**Crystals of space group P-6m2 that contain selenium: lattice parameter a and net spin moment per atom**

The table lists the calculated lattice parameter a and net spin moment per atom of 13 crystals of space group P-6m2 that contain selenium, obtained with rev-vdW-DF2 in VASP.

<table>
<tr><th>crystal</th><th>a (Å)</th><th>net moment per atom (μB)</th></tr>
<tr><td>TaFeSe4</td><td>3.3909</td><td>0.253</td></tr>
<tr><td>NbMnSe4</td><td>3.4067</td><td>0.370</td></tr>
<tr><td>VWSe2S2</td><td>3.2292</td><td>0.138</td></tr>
<tr><td>Fe2SeSO</td><td>3.2052</td><td>0.881</td></tr>
<tr><td>V2WMoSe8</td><td>3.3108</td><td>0.141</td></tr>
<tr><td>VMoSe4</td><td>3.3115</td><td>0.143</td></tr>
<tr><td>NbVSe4</td><td>3.4003</td><td>0.146</td></tr>
<tr><td>ReWSe4</td><td>3.3087</td><td>0.071</td></tr>
<tr><td>VReSe4</td><td>3.3369</td><td>0.164</td></tr>
<tr><td>Mn2SeSO</td><td>3.2552</td><td>1.225</td></tr>
<tr><td>ZrVSe4</td><td>3.5188</td><td>0.147</td></tr>
<tr><td>FeSbSe4</td><td>3.5639</td><td>0.300</td></tr>
<tr><td>NbReSe2S2</td><td>3.3264</td><td>0.048</td></tr>
</table>

Among these crystals the lattice parameter a is largest for FeSbSe4 (3.5639 Å) and smallest for Fe2SeSO (3.2052 Å). Here net spin moment per atom gives no clear indication of lattice parameter a. The lattice parameter a averages 3.2540 Å among the 4 crystals that contain sulfur and 3.3943 Å among the rest. Whether each of these crystals can be made is not shown by such calculations. Some of them exist only on paper.